Below are MACE-MPA-0 values of volume per atom, minimum optical phonon frequency and maximum zone-centre phonon frequency without LO shift for 9 crystals of space group Cmmm that contain sulfur, all calculated with MACE 0.3.16.

| crystal | volume per atom (Å³) | min. optical phonon at Γ (cm⁻¹) | max. phonon at Γ, no LO shift (cm⁻¹) |
|---|---|---|---|
| Re2SO9 | 13.41 | -684 | 693 |
| HfNb3S4O4 | 16.20 | -148 | 502 |
| TiNbS4 | 20.09 | 50 | 361 |
| VSnS4 | 20.70 | -91 | 338 |
| NbSnS4 | 22.48 | -59 | 338 |
| TaSnS4 | 22.79 | -53 | 351 |
| InSbS4 | 24.17 | -88 | 311 |
| Ta2S5 | 24.85 | -117 | 362 |
| CdSn2Pb3S6 | 25.50 | -94 | 223 |

Values of volume per atom range from 13.41 Å³ for Re2SO9 to 25.50 Å³ for CdSn2Pb3S6. Crystals with a higher maximum zone-centre phonon frequency without LO shift tend to have a smaller volume per atom.

Ta2S5 runs against this trend: its maximum zone-centre phonon frequency without LO shift is higher than that of VSnS4 (362 cm⁻¹ against 338 cm⁻¹), yet its volume per atom is larger (24.85 Å³ against 20.70 Å³). Along VSnS4 20.70 Å³, NbSnS4 22.48 Å³, TaSnS4 22.79 Å³, where one element moves down its group, each step brings a rise in volume per atom. The table reports phonon frequencies. Negative values correspond to imaginary frequencies and indicate that the structure cannot remain stable in this form.